**The band gap, effective hole mass and effective electron mass of crystals of two elements**

The table below lists the band gap, effective hole mass and effective electron mass of 8 crystals of two elements, as calculated with LDA in FLEUR MaX-R8.1. Before these calculations, the structures were relaxed with PBEsol. Unlike the other columns, the mean atomic mass was not calculated but taken from the formula.

```
crystal,structure,band gap (eV),mean atomic mass (u),hole mass (mₑ),electron mass (mₑ)
ZnO,zinc blende,0.6,41,0.4,0.12
ZnSe,zinc blende,1.1,72,0.2,0.08
BAs,zinc blende,1.1,43,0.2,0.30
ZnS,zinc blende,2.0,49,0.3,0.16
CdF2,fluorite,2.8,50,2.7,0.37
KH,rock salt,3.1,20,1.0,0.49
KBr,rock salt,4.1,60,1.2,0.36
CaCl2,fluorite,4.5,37,0.9,0.75
```

Crystals with a larger effective electron mass mostly have a larger band gap as well. The tendency has exceptions. One is ZnO, which has a larger effective electron mass than ZnSe (0.12 mₑ against 0.08 mₑ) but a band gap of 0.6 eV, smaller than the 1.1 eV of ZnSe. The 3 crystals that contain zinc have a mean effective electron mass of 0.12 mₑ, the others one of 0.45 mₑ.